**Table of transverse speed of sound, Young's modulus and formation energy for crystals that contain phosphorus**

Each of the 18 crystals that contain phosphorus in the table was calculated with PBEsol in the unnamed plane-wave code, and the rows give the resulting transverse speed of sound, Young's modulus and formation energy.

```
crystal	structure	transverse speed of sound (km/s)	Young's modulus (GPa)	formation energy (eV/atom)
ZnGeSbP	I2_12_12_1	2.6	89.17	-0.03
Al3Sb5As4P4	P1	1.8	36.94	-0.06
CdAsP	I2_12_12_1	2.1	61.74	-0.06
In6Sb5P	Pmm2	2.0	55.73	-0.08
Cd2SiGeAs3P	P1	2.5	83.53	-0.09
AlGa2In3Sb4P2	C2	2.3	71.56	-0.13
FePI	Pmn2_1	3.2	174.05	-0.18
AlGa5As3PN2	Pm	3.0	119.61	-0.20
Al4Ga2Sb3AsP2	Pm	2.9	90.24	-0.23
Ga3SbAsP	Cm	2.8	102.25	-0.24
AlIn5As2P4	Cm	2.6	83.25	-0.25
Al3In3SbAs3P2	P31m	2.6	81.01	-0.27
Ni3Sn2P2	R-3m	2.4	112.48	-0.31
Ga2AsP	Pmn2_1	3.1	117.64	-0.36
Ga2AsP	I-42d	3.2	119.32	-0.36
Al3AsPN	P3m1	3.5	102.79	-0.48
Al5AsP4	Imm2	4.1	113.31	-0.55
TaWMoP3	R3	3.6	349.93	-0.75
```

The transverse speed of sound and the formation energy move mostly in opposite directions: a higher transverse speed of sound usually goes with a lower formation energy. Compare FePI with Ni3Sn2P2: although FePI has the higher transverse speed of sound, 3.2 km/s as opposed to 2.4 km/s, its formation energy (−0.18 eV/atom) is higher than that of Ni3Sn2P2 (−0.31 eV/atom). Of all crystals in the table, ZnGeSbP has the highest formation energy, at −0.03 eV/atom, and TaWMoP3 the lowest, at −0.75 eV/atom. For the 7 crystals that contain antimony, the formation energy averages −0.15 eV/atom. The others average −0.33 eV/atom.

These results say nothing about whether every crystal listed can be made. Some are known only from calculations.